This table holds calculated maximum shift of a host atom and density of states near the Fermi level for 14 point defects in crystals that contain aluminium. The method was r2SCAN, run in the unnamed plane-wave code.

```
crystal,crystal structure,defect,max. shift of a host atom (Å),DOS within 0.4 eV of the Fermi level (states/eV per atom)
AlRu,CsCl type,"Al vacancy, cell of 31 atoms",0.07,0.787
V3Al2WC2,P3m1,"V-on-Al antisite (next to 6 Al, 3 V and 3 W), cell of 32 atoms",0.02,0.557
AlNi,R-3m,"Al vacancy, cell of 31 atoms",0.06,0.521
Al3Rh2Ru,P4/mmm,"Al vacancy (14-fold site), cell of 23 atoms",0.06,0.478
ZnAl3C3,R3m,"Zn vacancy, cell of 27 atoms",0.54,0.444
Al3Ni,Cmmm,"Ni vacancy, cell of 47 atoms",0.10,0.385
Al,fcc,"Al vacancy, cell of 35 atoms",0.05,0.378
LaAl2Ge2,P-3m1,"Ge interstitial, −1.5% biaxial strain in the (0001) plane, cell of 46 atoms",0.20,0.352
ThLuAl6,P-6m2,"Al vacancy (12-fold site), cell of 23 atoms",0.05,0.344
Y2Al4FeGe2,I4/mmm,"Ge-on-Al antisite, cell of 36 atoms",0.06,0.332
TaAl4Ir5,P4/mmm,"Ta-on-Al antisite (site 1 of 2), cell of 40 atoms",0.09,0.218
AlInSbN,P3m1,"In-on-Sb antisite, cell of 36 atoms",0.10,0.175
Lu2AlGaB8,Amm2,"Ga-on-B antisite (site 2 of 5), cell of 24 atoms",0.26,0.131
AlP,NiAs type,"P-on-Al antisite, cell of 72 atoms",0.05,0.127
```

The Zn vacancy in ZnAl3C3 has the largest maximum shift of a host atom in the table, at 0.54 Å. The V-on-Al antisite in V3Al2WC2 has the smallest, at 0.02 Å. The table shows no clear relation between the maximum shift of a host atom and the density of states near the Fermi level.